**Results for crystals of three elements: minimum direct gap, elastic constant C11, elastic constant C33 and longitudinal speed of sound**

For 6 crystals of three elements, minimum direct gap, elastic constant C11, elastic constant C33 and longitudinal speed of sound were calculated with WC using SIESTA 5.4.2. The results are given below.

```
crystal	structure	minimum direct gap (eV)	C11 (GPa)	C33 (GPa)	longitudinal speed of sound (km/s)
LuTeF	R-3m	0.70	107	165.72	3.5
ScGaO3	R-3c	2.97	319	183.29	7.4
BaAg2Se2	I4/mmm	0.79	97	93.89	3.6
MgZrN2	R-3m	2.04	434	339.76	8.3
LiBeP	P4/nmm	1.56	181	124.43	8.0
GaInP2	P-4m2	0.90	131	109.15	5.3
```

A higher elastic constant C11 mostly goes with a larger minimum direct gap in this table. LuTeF and BaAg2Se2 do not follow this tendency. LuTeF has the higher elastic constant C11 (107 GPa against 97 GPa), but its minimum direct gap is smaller (0.70 eV against 0.79 eV). Of all entries, ScGaO3 shows the largest minimum direct gap (2.97 eV) and LuTeF the smallest (0.70 eV).